The table below lists the distance to the site's neighbours and change in volume per atom of 7 point defects in crystals that contain sulfur, all calculated with r2SCAN+rVV10 in VASP.

| crystal | crystal structure | defect | mean distance to neighbours (Å) | change in volume (%) |
|---|---|---|---|---|
| MnPS3 | C2/m | Co-doped, cell of 30 atoms | 2.514 | −1.229 |
| ZrPtTeS3 | P3m1 | 16.7% As | 2.474 | 0.449 |
| TaMoS4 | P-6m2 | 25% As | 2.782 | 0.462 |
| BaS | rock salt | 25% La | 3.119 | −7.058 |
| Se5S | P1 | 10% Sb | 2.645 | −0.167 |
| GeS | Pnma | 12.5% Si | 2.639 | −4.914 |
| Ge2SeS | Pm | 25% As | 2.496 | −2.164 |

The table spans change in volume per atom values from −7.058 % for BaS with 25% La up to 0.462 % for TaMoS4 with 25% As. For these crystals, change in volume per atom and distance to the site's neighbours do not follow each other in any clear way.